## Notes on elemental crystals: elastic constant C11, elastic constant C12, elastic constant C44 and mean nearest-neighbour distance

Here are 12 elemental crystals. For each one we give the elastic constant C11, elastic constant C12, elastic constant C44 and mean nearest-neighbour distance, calculated with PBE+D3(BJ) in CP2K.

| crystal | structure | C11 (GPa) | C12 (GPa) | C44 (GPa) | mean nearest-neighbour distance (Å) |
|---|---|---|---|---|---|
| C | diamond | 1071.8 | 125.04 | 580 | 1.5417 |
| Ge | diamond | 106.3 | 37.68 | 56 | 2.4722 |
| Ag | bcc | 103.8 | 113.91 | 71 | 2.8048 |
| Sn | diamond | 57.9 | 27.19 | 27 | 2.8590 |
| Sn | I4/mmm | 55.1 | 45.49 | 12 | 3.3009 |
| Sn | fcc | 52.4 | 50.46 | 18 | 3.3823 |
| Se | P3_121 | 38.9 | 9.43 | 40 | 2.4672 |
| Se | P3_221 | 38.9 | 9.41 | 40 | 2.4628 |
| Mg | bcc | 29.1 | 39.85 | 30 | 3.0764 |
| Ca | bcc | 17.2 | 18.67 | 13 | 3.7852 |
| Na | bcc | 10.0 | 8.07 | 7 | 3.5625 |
| Ba | bcc | 8.1 | 8.14 | 10 | 4.3137 |

The elastic constant C12 spans a range from 8.07 GPa for Na to 125.04 GPa for C. Compare the elastic constant C11 with the elastic constant C12. On the whole, a higher elastic constant C11 comes with a higher elastic constant C12. Ge and Sn (fcc) break the pattern. Ge has the higher elastic constant C11, at 106.3 GPa against 52.4 GPa. Its elastic constant C12, 37.68 GPa, is lower than the 50.46 GPa of Sn (fcc).